Crystals that contain barium: band gap and density

This table covers band gap and density for 14 crystals that contain barium. The numbers come from calculations. They were run in CP2K 2026.2 with PBE.

\begin{tabular}{lrrr}
\hline
crystal & structure & band gap (eV) & density (g/cm³) \\
\hline
BaTaO3 & P6\_3/mmc & 0.000 & 8.2 \\
BaPbSO2 & P4/mmm & 0.000 & 6.4 \\
BaMgZrHfO6 & Pmmm & 1.902 & 6.1 \\
BaSrMn2O6 & P4/mmm & 0.000 & 5.9 \\
BaSrTiSnO6 & F-43m & 2.538 & 5.9 \\
Ba3SrZr2O8 & Amm2 & 3.091 & 5.6 \\
BaCdF4 & R-3m & 3.705 & 5.3 \\
BaSr3O4 & Pm-3m & 2.640 & 5.0 \\
Ba3SiO & Pm-3m & 0.000 & 4.7 \\
BaTiS3 & R3m & 0.408 & 4.1 \\
BaTiS3 & P6\_3/mmc & 0.000 & 3.9 \\
BaC2 & I4/mmm & 1.544 & 3.8 \\
Ba2SO & P3m1 & 2.315 & 3.8 \\
Ba6MgSc & P-6m2 & 0.000 & 3.7 \\
\hline
\end{tabular}

Sort the crystals by density. The band gap then shows no clear order. Group the crystals by whether they contain oxygen. The 9 that do average 5.7 g/cm³ in density. The others average 4.2 g/cm³. BaTaO3 has the highest density in the table, at 8.2 g/cm³. Ba6MgSc has the lowest, at 3.7 g/cm³.